## Calculated densities of states near the Fermi level for crystals of three elements

For 9 crystals of three elements, the densities of states near the Fermi level were calculated with WC in Quantum ESPRESSO, and the results are collected below. The geometries were taken from an earlier relaxation with r2SCAN, a method different from the one used here. Unlike the other columns, the mean atomic mass is not calculated but taken from the chemical formula.

```
crystal                   mean atomic mass (u)  DOS within 0.2 eV of the Fermi level (states/eV per atom)
SrCd2Bi2 (P-3m1)                         146.1                                                       0.07
NiPtSi2 (Pmn2_1)                          77.5                                                       0.29
InAg4Bi (P-6m2)                          125.9                                                       0.29
KCdI3 (cubic perovskite)                 106.4                                                       0.37
MgNbPt2 (P4/mmm)                         126.8                                                       0.40
NbSi2C3 (I-4m2)                           30.9                                                       0.43
InNi4Bi (P-6m2)                           93.1                                                       0.74
TiVN2 (Pmm2)                              31.7                                                       0.79
Cs2WCl6 (Fm-3m)                           73.6                                                       1.37
```

The density of states near the Fermi level and the mean atomic mass largely run against each other: a higher density of states near the Fermi level usually comes with a lower mean atomic mass. Not every pair fits, however. Compared with NiPtSi2, MgNbPt2 has the higher density of states near the Fermi level, 0.40 states/eV per atom against 0.29 states/eV per atom, and still its mean atomic mass of 126.8 u is higher than the 77.5 u of NiPtSi2.

Cs2WCl6 and NbSi2C3 also go against the tendency. With 1.37 states/eV per atom for Cs2WCl6 and 0.43 states/eV per atom for NbSi2C3, Cs2WCl6 has the higher density of states near the Fermi level, and yet its mean atomic mass of 73.6 u is higher than that of NbSi2C3 at 30.9 u. Among these crystals, SrCd2Bi2 has the lowest density of states near the Fermi level, 0.07 states/eV per atom, and Cs2WCl6 the highest, 1.37 states/eV per atom.